**Grüneisen parameter and volume per atom of crystals that contain copper: calculated values**

Using Quantum ESPRESSO and PBEsol, we determined the Grüneisen parameter and volume per atom of 9 crystals that contain copper. The table summarizes these results.

| crystal | structure | Grüneisen parameter at 300 K | volume per atom (Å³) |
|---|---|---|---|
| Cu4I3Cl | P-43m | 1.31 | 24.1 |
| Y4CuIr3 | Im-3m | 1.70 | 19.5 |
| YScCu2 | Heusler | 1.49 | 18.2 |
| CuS2 | Pnnm | 1.54 | 15.7 |
| Ti4Al3Cu | I4/mmm | 1.47 | 15.2 |
| CuW | P4/nmm | 1.93 | 13.8 |
| Al2CuIr | P4/mmm | 2.27 | 13.1 |
| AlCu3 | Cu3Au type | 2.07 | 12.0 |
| AlNiCu2 | F-43m | 2.06 | 11.5 |

Of the crystals listed, Al2CuIr had the largest Grüneisen parameter (2.27) and Cu4I3Cl the smallest (1.31). Across the table, the volume per atom mostly decreased where the Grüneisen parameter increased.

One deviation concerned Y4CuIr3 and Ti4Al3Cu. Although Y4CuIr3 had the larger Grüneisen parameter, with 1.70 against 1.47, its volume per atom (19.5 Å³) was larger than that of Ti4Al3Cu (15.2 Å³). A second deviation was observed for Al2CuIr, whose Grüneisen parameter of 2.27 exceeded the 2.06 of AlNiCu2, and whose volume per atom of 13.1 Å³ was nonetheless larger than that of AlNiCu2 (11.5 Å³). For the 4 crystals that contain aluminium, the mean Grüneisen parameter came to 1.97. For the remaining crystals it came to 1.59.